For 6 crystals of the Cu3Au type that contain gallium, the density, formation energy and lattice parameter a were computed at the r2SCAN level with the unnamed code. The results are collected in the table. The mean atomic mass is not a result of the calculations but follows directly from the formula.

| crystal | density (g/cm³) | mean atomic mass (u) | formation energy (eV/atom) | a (Å) |
|---|---|---|---|---|
| GaPt3 | 18.23 | 164 | -0.460 | 3.91 |
| Ga3Rh | 8.82 | 78 | -0.136 | 3.89 |
| NdGa3 | 7.24 | 88 | -0.506 | 4.33 |
| TiGa3 | 6.92 | 64 | -0.331 | 3.95 |
| LaGa3 | 6.56 | 87 | -0.467 | 4.45 |
| YGa3 | 6.46 | 75 | -0.548 | 4.25 |

Crystals with a higher density tend to have a smaller lattice parameter a. Against this trend, the lattice parameter a of GaPt3 (3.91 Å) is larger than that of Ga3Rh (3.89 Å), even though the density of GaPt3 (18.23 g/cm³) is higher than that of Ga3Rh (8.82 g/cm³).